**Change in volume per atom and density of states near the Fermi level in point defects in crystals that contain platinum from calculations**

This table lists the change in volume per atom and density of states near the Fermi level of 7 point defects in crystals that contain platinum. The values were calculated with HSE06 in the unnamed code.

| crystal | crystal structure | defect | change in volume (%) | DOS within 0.4 eV of the Fermi level (states/eV per atom) |
|---|---|---|---|---|
| Pt | fcc | Y-doped, cell of 36 atoms | 1.4 | 1.1 |
| V3Pt | Pm-3n | 4.17% Hf | 2.0 | 0.7 |
| AgPt3 | Cu3Au type | 8.33% Ga | -0.1 | 0.6 |
| In2Pt | antifluorite | 6.25% Ga | -1.2 | 0.4 |
| Pt2Sn3 | P6_3/mmc | 4.17% Al | -0.9 | 0.3 |
| PtSi | Pnma | 25% Cu | -2.1 | 0.2 |
| CoPtO2 | R-3m | In-doped, cell of 28 atoms | 4.3 | 0.1 |

The highest density of states near the Fermi level in the table belongs to Y-doped Pt (1.1 states/eV per atom). The lowest density of states near the Fermi level belongs to In-doped CoPtO2 (0.1 states/eV per atom). In this table, the change in volume per atom and the density of states near the Fermi level are not clearly related.